**Films with (001) faces that contain oxygen: calculated electron affinity, band gap and ionisation energy**

For 17 films with (001) faces that contain oxygen, the electron affinity, band gap and ionisation energy were calculated with HSE06 using VASP, and the results are collected in the table. All structures used here had first been relaxed with PBEsol.

```
crystal,crystal structure,film,electron affinity (eV),band gap (eV),ionisation energy (eV)
MgO(001),–,"10 Å, Mg at the surface",1.386,5.0,6.35
LiAlO2(001),P4_12_12,6.3 Å,2.056,5.5,7.53
HfO2(001),–,"8 Å, O at the surface",2.545,5.8,8.32
ZrO2(001),–,"8 Å, O at the surface",2.648,5.5,8.17
CO2(001),P4_12_12,7.0 Å,3.036,7.5,10.55
YNbO4(001),P2/c,13.1 Å,3.343,4.9,8.26
SiGeN2O(001),P2_1,4.8 Å,3.492,3.9,7.39
LiGaO2(001),I4_1/amd,10.7 Å,3.504,3.2,6.75
NbInO4(001),P2/c,5.1 Å,3.776,4.2,8.01
TiGeO4(001),I4_1/a,5.1 Å,4.136,4.5,8.61
TiO2(001),P2_1/c,4.9 Å,4.154,4.3,8.48
TiGe2O6(001),C2,11.6 Å,4.213,5.3,9.54
HfTiSeO3(001),–,"7 Å, Se at the surface",4.315,2.2,6.49
NiWO4(001),P2/c,4.9 Å,4.456,3.8,8.25
Hf3S2O4(001),–,"8 Å, S at the surface",4.650,2.6,7.29
SiGeO4(001),P-42_1m,16.7 Å,4.923,2.8,7.68
GeSnO4(001),P2_1/c,9.8 Å,6.444,2.2,8.64
```

The electron affinity and the band gap mostly ran in opposite directions: crystals with a larger electron affinity generally showed a smaller band gap. The tendency did not hold for TiGe2O6(001) and SiGeN2O(001). Although the electron affinity of TiGe2O6(001) was larger (4.213 eV, compared with 3.492 eV), its band gap came out larger (5.3 eV, compared with 3.9 eV). Splitting the table gave a mean electron affinity of 4.642 eV for the 5 crystals that contain germanium and of 3.322 eV for the rest.